Computed elastic constant C44, Poisson's ratio and band gap for a set of crystals of three elements

The table below lists the elastic constant C44, Poisson's ratio and band gap of 14 crystals of three elements, calculated with PBEsol in GPAW 26.7.0.

| crystal | C44 (GPa) | Poisson's ratio | band gap (eV) |
|---|---|---|---|
| CsNbO3 (cubic perovskite) | 113.8 | 0.23 | 1.30 |
| CaLiAs (P-6m2) | 16.4 | 0.24 | 0.20 |
| CaMg2Bi2 (P-3m1) | 26.3 | 0.24 | 0.58 |
| Mg3ZnSe4 (Pm-3m) | 41.0 | 0.24 | 0.00 |
| CsYSe2 (R-3m) | 24.9 | 0.25 | 1.66 |
| Li8I7Cl (Fm-3m) | 15.7 | 0.26 | 3.63 |
| LiIrS2 (P-3m1) | 31.3 | 0.27 | 1.06 |
| MgPbSe2 (R-3m) | 40.2 | 0.28 | 0.61 |
| K2BaS2 (P-3m1) | 17.1 | 0.29 | 2.69 |
| GeSnO3 (cubic perovskite) | 60.9 | 0.30 | 1.74 |
| YInCu2 (Heusler) | 51.4 | 0.31 | 0.00 |
| CdGeN2 (I-42d) | 102.8 | 0.31 | 0.79 |
| Al2CuIr (Heusler) | 109.7 | 0.37 | 0.00 |
| LaAlHg2 (Heusler) | 6.1 | 0.45 | 0.00 |

Of all entries, LaAlHg2 has the highest Poisson's ratio and CsNbO3 the lowest Poisson's ratio, at 0.45 and 0.23 respectively. Within this set, the band gap offers no reliable guide to the Poisson's ratio. The band gaps obtained with PBEsol are, as a rule, smaller than measured band gaps.